This table gathers calculated values of gap between filled and empty levels and defect formation energy for 14 point defects in crystals that contain selenium. The calculations used rev-vdW-DF2 and were run in VASP.

```
crystal,crystal structure,defect,gap between filled and empty levels (eV),defect formation energy (eV)
SnSeS,P6_3mc,"H interstitial, cell of 25 atoms",0.00,0.394
GeBiSbSe4,–,"Se-on-Ge antisite, sheet, cell of 28 atoms",0.09,1.025
MoSeS,P-3m1,"S interstitial, cell of 37 atoms",0.39,1.180
SnBiSbSe4,R3m,"Se-on-Bi antisite, cell of 28 atoms",0.00,1.543
W2Mo2Te3Se5,P3m1,"Cu interstitial, cell of 37 atoms",0.00,1.717
Bi3TeSe2,P3m1,"Se vacancy (site 3 of 4), cell of 35 atoms",0.13,2.099
Ge3SnSe4,Pm,"Se vacancy (site 4 of 4), cell of 31 atoms",0.48,2.229
In4Se3S,P3m1,"In vacancy (site 4 of 4), cell of 31 atoms",0.00,2.628
W2Se3S,P3m1,"Se vacancy (site 1 of 3), cell of 23 atoms",0.29,3.031
Mo2TeSe3,P3m1,"Se vacancy (site 1 of 3), cell of 23 atoms",0.03,3.250
WMoTeSe3,P3m1,"Se vacancy (site 5 of 6), cell of 35 atoms",0.04,3.336
MoTeSe,P-3m1,"Se vacancy, +1.2% biaxial strain in the (0001) plane, cell of 23 atoms",0.00,3.390
WMoTe2Se2,P-6m2,"W-on-Te antisite, cell of 24 atoms",0.00,4.241
W4Se7S,P3m1,"S-on-W antisite (site 1 of 4), cell of 36 atoms",0.00,4.572
```

No clear trend links the defect formation energy to the gap between filled and empty levels within this table. On average, the defect formation energy is 3.379 eV for the 5 crystals that contain tungsten and 1.971 eV for the others. The defect formation energy ranges from 0.394 eV for the H interstitial in SnSeS to 4.572 eV for the S-on-W antisite in W4Se7S.